**Films with (100) faces: minimum direct gap and ionisation energy**

In this exercise we examine 18 films with (100) faces. The table reports their minimum direct gap and ionisation energy, each calculated with LDA as implemented in CP2K.

```
crystal,crystal structure,film,minimum direct gap (eV),ionisation energy (eV)
Al2InSbAs2(100),Imm2,10.5 Å,0.94,5.014
Sc2GeTe2Se2(100),Imm2,5.6 Å,1.07,4.886
SiGe(100),Iba2,"10.2 Å, H-capped",0.22,3.887
Ga2O3(100),C2/m,12.1 Å,2.21,7.384
Sn2SeS(100),Pmn2_1,6.2 Å,0.85,5.178
ZrO2(100),P4_2/nmc,7.2 Å,3.39,6.165
VAlO4(100),I-4m2,3.7 Å,3.01,8.022
Si3Ge(100),Pmn2_1,"3.9 Å, H-capped",2.12,4.969
Sc2GeTe3Se(100),Imm2,8.6 Å,0.47,4.816
LaAlO3(100),I4/mcm,8.1 Å,3.66,6.547
GeSnTe2(100),–,"12 Å, Sn at the surface",0.37,4.088
B3AsN2(100),Imm2,5.7 Å,2.55,5.847
GaIn2As3(100),Imm2,8.4 Å,0.94,4.976
Sc2GeS4(100),I-4m2,7.8 Å,0.98,4.779
Zn5TeS4(100),I-4m2,7.7 Å,1.45,5.080
SiO2(100),rutile,8.5 Å,4.91,9.127
HgSO4(100),Pmn2_1,9.8 Å,1.81,7.764
SiGe5(100),Imm2,"8.0 Å, H-capped",1.19,4.145
```

The ionisation energy ranges from 3.887 eV for SiGe(100) to 9.127 eV for SiO2(100). In most cases, the crystals whose minimum direct gap is larger are also those whose ionisation energy is higher. The tendency does not hold in every case. Compare SiGe5(100) and Sn2SeS(100): the former has the larger minimum direct gap (1.19 eV against 0.85 eV), but its ionisation energy is lower (4.145 eV against 5.178 eV).